## Survey of effective hole mass and volume per atom across crystals of space group P-43m

Calculations with HSE06 in the unnamed code give the effective hole mass and volume per atom of 8 crystals of space group P-43m. The table collects the results.

```
crystal   hole mass (mₑ)  volume per atom (Å³)
MgBe7C4             0.33                   7.5
Mg3CdSe4            0.47                  27.0
Hg3PbS4             1.31                  28.2
MgCd3Se4            0.34                  28.3
Hg3PbSe4            1.33                  32.0
HgPb3S4             0.78                  33.3
Hg3PbTe4            0.91                  38.5
Na3VTe4             2.26                  54.3
```

The effective hole mass reaches its maximum for Na3VTe4 and its minimum for MgBe7C4. The two values are 2.26 mₑ and 0.33 mₑ. A trend is visible. Crystals with a larger effective hole mass mostly show a larger volume per atom. Compare Hg3PbS4 and HgPb3S4. The effective hole mass of Hg3PbS4 is larger, at 1.31 mₑ against 0.78 mₑ. Yet its volume per atom is smaller: 28.2 Å³ against 33.3 Å³. Hg3PbSe4 and Hg3PbTe4 also run against the tendency. With 1.33 mₑ, the effective hole mass of Hg3PbSe4 is larger than the 0.91 mₑ of Hg3PbTe4. The volume per atom of Hg3PbSe4, at 32.0 Å³, is smaller than that of Hg3PbTe4, at 38.5 Å³. The mean effective hole mass is 0.38 mₑ among the 3 crystals that contain magnesium. It is 1.32 mₑ among all other entries. A single element changes in the series Hg3PbS4 1.31 mₑ, Hg3PbSe4 1.33 mₑ, Hg3PbTe4 0.91 mₑ, each time to the one below it. The effective hole mass rises at some steps and falls at others.